The table lists volume per atom and density of states near the Fermi level for 12 crystals of space group P3m1, calculated with PBE in VASP. The mean atomic mass follows directly from the composition and is not a calculation result.

```json
[
  {"crystal": "Al2GaBSb4", "volume per atom (Å³)": 27.158, "DOS within 0.2 eV of the Fermi level (states/eV per atom)": 0.0, "mean atomic mass (u)": 78},
  {"crystal": "Al2InBAs4", "volume per atom (Å³)": 22.543, "DOS within 0.2 eV of the Fermi level (states/eV per atom)": 0.1, "mean atomic mass (u)": 60},
  {"crystal": "Al4SbPN2", "volume per atom (Å³)": 16.377, "DOS within 0.2 eV of the Fermi level (states/eV per atom)": 0.2, "mean atomic mass (u)": 36},
  {"crystal": "GeSn2Pb", "volume per atom (Å³)": 34.864, "DOS within 0.2 eV of the Fermi level (states/eV per atom)": 0.2, "mean atomic mass (u)": 129},
  {"crystal": "GaAuTe2", "volume per atom (Å³)": 32.058, "DOS within 0.2 eV of the Fermi level (states/eV per atom)": 0.3, "mean atomic mass (u)": 130},
  {"crystal": "In2SbN", "volume per atom (Å³)": 24.912, "DOS within 0.2 eV of the Fermi level (states/eV per atom)": 0.4, "mean atomic mass (u)": 91},
  {"crystal": "NbC", "volume per atom (Å³)": 13.657, "DOS within 0.2 eV of the Fermi level (states/eV per atom)": 0.4, "mean atomic mass (u)": 52},
  {"crystal": "NbAlN2", "volume per atom (Å³)": 12.125, "DOS within 0.2 eV of the Fermi level (states/eV per atom)": 0.4, "mean atomic mass (u)": 37},
  {"crystal": "VPbSbN", "volume per atom (Å³)": 20.747, "DOS within 0.2 eV of the Fermi level (states/eV per atom)": 0.6, "mean atomic mass (u)": 98},
  {"crystal": "TaCr4CN4", "volume per atom (Å³)": 8.761, "DOS within 0.2 eV of the Fermi level (states/eV per atom)": 0.6, "mean atomic mass (u)": 46},
  {"crystal": "ZrTaNbO6", "volume per atom (Å³)": 10.722, "DOS within 0.2 eV of the Fermi level (states/eV per atom)": 0.8, "mean atomic mass (u)": 51},
  {"crystal": "CoCuAgIr", "volume per atom (Å³)": 14.029, "DOS within 0.2 eV of the Fermi level (states/eV per atom)": 0.9, "mean atomic mass (u)": 106}
]
```

The density of states near the Fermi level ranges from 0.0 states/eV per atom for Al2GaBSb4 to 0.9 states/eV per atom for CoCuAgIr. Density of states near the Fermi level and volume per atom tend to move in opposite directions here. Crystals with a higher density of states near the Fermi level mostly show a smaller volume per atom.

GaAuTe2 and Al2InBAs4 do not follow this tendency. GaAuTe2 has the higher density of states near the Fermi level (0.3 states/eV per atom against 0.1 states/eV per atom), but its volume per atom is larger (32.058 Å³ against 22.543 Å³). Averaged over the 4 entries that contain aluminium, the density of states near the Fermi level is 0.2 states/eV per atom, compared with 0.5 states/eV per atom for the rest.

Measured densities are usually slightly higher than those from PBE, because PBE gives slightly larger volumes. Limitation: calculations like these say nothing about whether every crystal listed can be made. Several exist only on paper.